## Band gap and mean nearest-neighbour distance of sheets that contain bismuth

With CP2K, the band gap and mean nearest-neighbour distance were computed at the PBEsol level for 9 sheets that contain bismuth, which are collected in the following table.

| crystal | band gap (eV) | mean nearest-neighbour distance (Å) |
|---|---|---|
| PbBi2Te4 | 0.954 | 3.1484 |
| BiSbTeSe2 | 0.832 | 2.9040 |
| GeBi2Te2Se2 | 0.658 | 2.9224 |
| InBiTe2S | 0.486 | 2.8869 |
| GeBiSbTe4 | 0.332 | 2.9860 |
| GeSnBi2Sb2Te8 | 0.165 | 2.9994 |
| GeBiAsSe4 | 0.000 | 2.7333 |
| Ge3Bi3SbAs2Se12 | 0.000 | 2.7452 |
| Ge3Bi3Sb2AsSe12 | 0.000 | 2.7603 |

The average band gap differs between the 6 crystals that contain tellurium (0.571 eV) and the rest of the table (0.000 eV). Crystals with a larger mean nearest-neighbour distance tend to have a larger band gap as well. Against this tendency, the band gap of GeSnBi2Sb2Te8 (0.165 eV) is smaller than that of BiSbTeSe2 (0.832 eV), even though the mean nearest-neighbour distance of GeSnBi2Sb2Te8 (2.9994 Å) is larger than that of BiSbTeSe2 (2.9040 Å).